## Table of ionisation energy and minimum direct gap for films with (10-10) faces

The table below lists the ionisation energy and minimum direct gap of 7 films with (10-10) faces. I calculated all values with WC in GPAW. The crystal structures used here had already been relaxed with PBE.

```
crystal,crystal structure,film,ionisation energy (eV),minimum direct gap (eV)
CdSe(10-10),wurtzite,7.6 Å,5.79,1.3
Al6As5P(10-10),P31m,18.1 Å,5.24,1.6
GaP(10-10),wurtzite,6.7 Å,5.38,1.6
ZnS(10-10),wurtzite,16.7 Å,6.09,2.0
SiO2(10-10),R32,4.6 Å,6.90,4.0
CdTe(10-10),P3_221,13.3 Å,4.62,1.1
ZnTe(10-10),wurtzite,15.1 Å,5.24,1.4
```

Of all the crystals here, SiO2(10-10) has the highest ionisation energy (6.90 eV), while CdTe(10-10) has the lowest (4.62 eV). On the whole, the minimum direct gap is larger where the ionisation energy is higher, though not in every case. Compare CdSe(10-10) with Al6As5P(10-10). Although CdSe(10-10) has the higher ionisation energy, 5.79 eV against 5.24 eV, its minimum direct gap of 1.3 eV is smaller than that of Al6As5P(10-10), 1.6 eV.